Outward shift of the neighbours and maximum shift of a host atom computed for point defects in crystals that contain arsenic

For 15 point defects in crystals that contain arsenic, the table gives the outward shift of the neighbours and maximum shift of a host atom as calculated in tblite at the GFN1-xTB level.

\begin{tabular}{lrrrr}
\hline
crystal & crystal structure & defect & mean outward shift of neighbours (Å) & max. shift of a host atom (Å) \\
\hline
Ga4SbAs3 & R3m & As-on-Sb antisite, cell of 32 atoms & -0.127 & 0.1 \\
Al4AsP3 & Amm2 & P-on-As antisite, −1.2\% biaxial strain in the (001) plane, cell of 32 atoms & -0.052 & 0.1 \\
AlGa5As6 & P3m1 & Al-on-Ga antisite (site 3 of 5), cell of 36 atoms & -0.064 & 0.1 \\
Ga3As2P & P3m1 & Ga-on-As antisite (site 1 of 2), +0.5\% biaxial strain in the (0001) plane, cell of 24 atoms & 0.022 & 0.2 \\
Al5Ga3As8 & P3m1 & Ga-on-Al antisite (site 5 of 5), cell of 48 atoms & 0.066 & 0.1 \\
In2AsP & I-42d & In-on-As antisite, cell of 32 atoms & 0.188 & 0.3 \\
Al3As2P & P3m1 & Al vacancy (next to 3 As and 1 P), cell of 23 atoms & -0.130 & 0.1 \\
Al5As4P & Cm & P-on-As antisite (site 4 of 4), cell of 30 atoms & -0.055 & 0.1 \\
GaAlAs2 & Cm & As-on-Ga antisite (site 3 of 3), cell of 24 atoms & 0.146 & 0.6 \\
AlGa5As4P2 & Pm & P-on-As antisite (site 3 of 4), cell of 24 atoms & -0.043 & 0.1 \\
Ga2In2AsP3 & R3m & P-on-Ga antisite (site 1 of 2), cell of 32 atoms & -0.077 & 0.2 \\
AlInAsP & R3m & P-on-In antisite, cell of 28 atoms & -0.094 & 0.3 \\
Al6AsP5 & P-4m2 & As-on-P antisite (site 3 of 3), cell of 48 atoms & 0.052 & 0.1 \\
Ga6SbAs5 & Cm & As vacancy (site 1 of 5), cell of 23 atoms & -0.275 & 0.7 \\
In4AsP3 & Amm2 & P-on-As antisite, cell of 32 atoms & -0.044 & 0.0 \\
\hline
\end{tabular}

The maximum shift of a host atom does not follow the outward shift of the neighbours in any clear way here. Of all entries, the In-on-As antisite in In2AsP has the largest outward shift of the neighbours (0.188 Å) and the As vacancy in Ga6SbAs5 the smallest outward shift of the neighbours (−0.275 Å).